Computed shear modulus and band gap of selected crystals of three elements

Using vdW-DF2 as implemented in SIESTA, the shear modulus and band gap of 10 crystals of three elements were calculated. The results are shown below.

```
crystal	shear modulus (GPa)	band gap (eV)
ScAlN2 (P4/mmm)	143	0.934
ScAlO3 (R3m)	92	3.839
AlInO3 (R3m)	83	1.684
Li4BrCl3 (Cmmm)	19	5.348
Li4PH (I4_1/a)	19	1.383
LiY6In (P-6m2)	18	0.000
ZnSnO2 (P4mm)	14	1.564
Ti2GeO6 (C2)	13	3.341
CaLiY6 (P-6m2)	13	0.000
TiPbCl6 (R3)	7	1.872
```

ScAlN2 shows the highest shear modulus in the table (143 GPa), while the lowest belongs to TiPbCl6 (7 GPa). For the crystals listed, the band gap and the shear modulus appear to be unrelated in any clear way. Among the 3 crystals that contain aluminium, the shear modulus averages 106 GPa, while the others average 15 GPa.